The table that follows gathers 13 crystals of space group P-3m1 that contain oxygen together with their density, mean nearest-neighbour distance and formation energy. The values are not measured but calculated, with SevenNet-0+D3(BJ) as implemented in SevenNet. Unlike the other columns, the mean atomic mass requires no calculation of the kind described here, since it is fixed by the formula.

| crystal | density (g/cm³) | mean nearest-neighbour distance (Å) | formation energy (eV/atom) | mean atomic mass (u) |
|---|---|---|---|---|
| MgH2O2 | 2.38 | 1.1958 | −1.84 | 12 |
| Mg4H2O5 | 3.12 | 1.6914 | −2.39 | 16 |
| BaMgAg2P2O8 | 5.31 | 1.8116 | −2.20 | 41 |
| BaSr2MgSi2O8 | 4.67 | 1.8594 | −3.13 | 37 |
| GaInCu2O4 | 6.24 | 1.9129 | −1.23 | 47 |
| BaSr2MgGe2O8 | 5.15 | 1.9435 | −2.61 | 44 |
| ScGa2InO6 | 5.73 | 1.9908 | −2.32 | 40 |
| BaSr2MgSn2O8 | 5.37 | 2.0827 | −2.37 | 50 |
| Mg4ZnHgO6 | 6.20 | 2.1327 | −2.17 | 38 |
| Ba3ZrSn2O9 | 6.68 | 2.2564 | −2.71 | 59 |
| Ba3ZrPb2O9 | 7.42 | 2.3034 | −2.34 | 71 |
| Gd2O3 | 8.54 | 2.3103 | −3.57 | 72 |
| La2SeO2 | 6.35 | 2.5382 | −3.21 | 78 |

No crystal in the table exceeds Gd2O3 in density (8.54 g/cm³), and none falls below MgH2O2 (2.38 g/cm³). I find that mean nearest-neighbour distance and density tend to rise together: where the mean nearest-neighbour distance is larger, the density is usually higher as well. Consider BaSr2MgSn2O8 and GaInCu2O4. The mean nearest-neighbour distance is 2.0827 Å for BaSr2MgSn2O8 and 1.9129 Å for GaInCu2O4, so BaSr2MgSn2O8 has the larger mean nearest-neighbour distance. Its density, however, is lower: 5.37 g/cm³, as against 6.24 g/cm³. A further exception concerns La2SeO2 and Ba3ZrPb2O9: La2SeO2 has the larger mean nearest-neighbour distance (2.5382 Å against 2.3034 Å), yet its density of 6.35 g/cm³ is lower than the 7.42 g/cm³ of Ba3ZrPb2O9. Going down the group in the series BaSr2MgSi2O8 4.67 g/cm³, BaSr2MgGe2O8 5.15 g/cm³, BaSr2MgSn2O8 5.37 g/cm³, I find that the density increases at every step.